The table below lists the mean nearest-neighbour distance, elastic constant C33 and Young's modulus of 17 crystals of space group P3m1, all calculated with MACE-MPA-0 in MACE.

```
crystal,mean nearest-neighbour distance (Å),C33 (GPa),Young's modulus (GPa)
YZr2Hf,3.18,133.5,101
GaIn2Sb3,2.78,82.2,51
GaIn3Sb2As2,2.68,89.0,52
TaCoRe,2.67,405.3,162
CuAgIrRu,2.66,227.5,170
ZnHgTeSe,2.66,74.5,40
InNiAuSn,2.66,162.6,81
AlCuAg2,2.64,161.2,85
Al8Bi3Sb3P2,2.61,95.5,55
Si5Ge5Pb2,2.47,116.7,68
Sc2AlGaP4,2.44,105.1,57
CaHgSeO,2.42,69.4,17
Si5Sn,2.41,148.8,93
LiGaS2,2.27,81.9,56
TiTa2VC2,2.13,392.6,205
Al5GaAs3N3,2.08,207.3,98
Mg3ZnO4,1.99,200.0,127
```

Of the crystals listed, TaCoRe has the highest elastic constant C33, 405.3 GPa, and CaHgSeO the lowest, 69.4 GPa. If the crystals are compared in pairs, the one with the higher elastic constant C33 mostly has the higher Young's modulus too. InNiAuSn and YZr2Hf go against this trend. InNiAuSn has the higher elastic constant C33 of the two (162.6 GPa against 133.5 GPa), yet its Young's modulus, 81 GPa, is lower than that of YZr2Hf, 101 GPa.